# Band gap and net spin moment per atom of crystals of space group Amm2 that contain oxygen

For 10 crystals of space group Amm2 that contain oxygen, the band gap and net spin moment per atom were calculated with PBE, using CP2K. The results are gathered in the table below.

```
crystal        band gap (eV)  net moment per atom (μB)
CaVSeO2                 0.00                     0.200
Ba4Nb2AlFeO12           0.48                     0.250
RbK3Ni2O4               1.03                     0.400
Rb3KNi2O4               1.12                     0.400
Hf3VO8                  0.00                     0.083
KHf2FeO6                0.62                     0.500
BaSrRu2O6               0.00                     0.112
VMoO5                   0.00                     0.094
NaLaNi2O4               0.00                     0.125
Rb3KNiHgO4              1.41                     0.200
```

- If we compare the net spin moment per atom with the band gap, we see a general tendency for a larger net spin moment per atom to come with a larger band gap.
- We should not read too much into this tendency. For KHf2FeO6 the net spin moment per atom is 0.500 μB and for Rb3KNiHgO4 it is 0.200 μB, so KHf2FeO6 has the larger net spin moment per atom. Its band gap, however, is smaller, at 0.62 eV against 1.41 eV.
- The net spin moment per atom of KHf2FeO6, 0.500 μB, is the largest in the table, while that of Hf3VO8, 0.083 μB, is the smallest.
- If we take the 4 crystals that contain potassium, their mean net spin moment per atom is 0.375 μB. For the remaining crystals it is 0.144 μB.